Crystals of four elements: calculated minimum direct gaps

This table gathers calculated values of minimum direct gaps for 13 crystals of four elements. The calculations used vdW-DF-cx and were run in VASP 6.6.1. The geometries used here come from earlier relaxations with PBEsol. The mean atomic mass comes from the formula alone and needs no calculation.

```
crystal             mean atomic mass (u)  minimum direct gap (eV)
CaZr3Pb2O9 (P4mm)                     58                      3.1
Rb2PNO6 (Pm)                          31                      3.1
Cs2PNO6 (Pm)                          41                      3.0
CaZr2PbO6 (P4/mmm)                    53                      2.9
CaPbSb4O12 (P-31m)                    51                      2.9
Sr2HfTiO6 (P4/mmm)                    50                      2.5
Ba2HfTiO6 (P4/mmm)                    60                      2.4
HfTiPb2O6 (P4/mmm)                    74                      2.3
CsLiTa2O6 (Fm-3m)                     60                      2.1
GaCu2BS4 (I-4)                        42                      1.9
LiNb2AgO6 (R32)                       40                      1.4
Mg3HgTeS3 (Cm)                        62                      1.0
AlB2AsP2 (Imm2)                       31                      0.3
```

The 10 crystals that contain oxygen have a mean minimum direct gap of 2.6 eV, compared with 1.1 eV for the rest. We find no clear connection between the mean atomic mass and the minimum direct gap in this set.